Calculated maximum zone-centre phonon frequency without LO shift and formation energy for crystals that contain aluminium

Below are calculated values of the maximum zone-centre phonon frequency without LO shift and formation energy for 6 crystals that contain aluminium, obtained with PBE in Quantum ESPRESSO 7.5.

```
crystal           structure  max. phonon at Γ, no LO shift (cm⁻¹)  formation energy (eV/atom)
Al4SbAsP2               R3m                                 422.4                      −0.426
AlRu              CsCl type                                 308.5                      −0.637
Al2CdSe4             spinel                                 354.4                      −0.765
ScAl2BiO6                R3                                 691.8                      −2.588
TaAlO4                 Cmmm                                 823.0                      −2.868
LaAlO3     cubic perovskite                                 640.7                      −3.274
```

Al4SbAsP2 stands out with the highest formation energy, −0.426 eV/atom, whereas the lowest value, −3.274 eV/atom, is found for LaAlO3. On the whole, crystals with a higher maximum zone-centre phonon frequency without LO shift tend to have a lower formation energy, although the trend is not without exceptions. A counterexample is Al4SbAsP2, whose maximum zone-centre phonon frequency without LO shift (422.4 cm⁻¹) is higher than that of AlRu (308.5 cm⁻¹) but whose formation energy (−0.426 eV/atom) is higher than the value for AlRu (−0.637 eV/atom). Averaged over the 3 crystals that contain oxygen, the formation energy is −2.910 eV/atom, whereas the remaining crystals average −0.609 eV/atom.